For 13 crystals that contain indium, I give the volume per atom, density and formation energy below. These are calculated values, obtained with PET-MAD-S 1.6+D3(BJ) as implemented in UPET. Mean atomic masses come from the chemical formulas and are not part of the computed results.

| crystal | structure | mean atomic mass (u) | volume per atom (Å³) | density (g/cm³) | formation energy (eV/atom) |
|---|---|---|---|---|---|
| Sc3InN4 | C2/c | 38.21 | 11.505 | 5.52 | -1.7282 |
| YSc2InN4 | Cmme | 43.71 | 12.390 | 5.86 | -1.6334 |
| YInN2 | P-3m1 | 57.94 | 13.442 | 7.16 | -1.0501 |
| AlGaIn2S6 | R3 | 51.87 | 19.657 | 4.38 | -0.9063 |
| InAlN2 | I-42d | 42.45 | 12.611 | 5.59 | -0.8960 |
| Ga5InSe6 | Cm | 78.11 | 25.153 | 5.16 | -0.6773 |
| GaInSe2 | Pm | 85.62 | 26.676 | 5.33 | -0.6679 |
| Ga2In2TeSeS2 | P31m | 79.97 | 26.752 | 4.96 | -0.6055 |
| Ga3In2P5 | I-4m2 | 59.37 | 21.998 | 4.48 | -0.4315 |
| Ga2InAs3 | P3m1 | 79.84 | 24.312 | 5.45 | -0.3802 |
| GaIn3N4 | P3m1 | 58.78 | 14.377 | 6.79 | -0.2482 |
| Ga2In2Sb3P | C2 | 95.67 | 28.785 | 5.52 | -0.2305 |
| InN | zinc blende | 64.41 | 15.450 | 6.92 | -0.1538 |

Crystals with a higher mean atomic mass mostly have a higher formation energy as well, though not in every case. I note an exception in GaInSe2 and GaIn3N4. The mean atomic mass is 85.62 u for GaInSe2 and 58.78 u for GaIn3N4, and the formation energy is -0.6679 eV/atom and -0.2482 eV/atom, so the formation energy of GaInSe2 is lower. The 8 crystals that contain gallium have a mean formation energy of -0.5184 eV/atom. The others average -1.0923 eV/atom.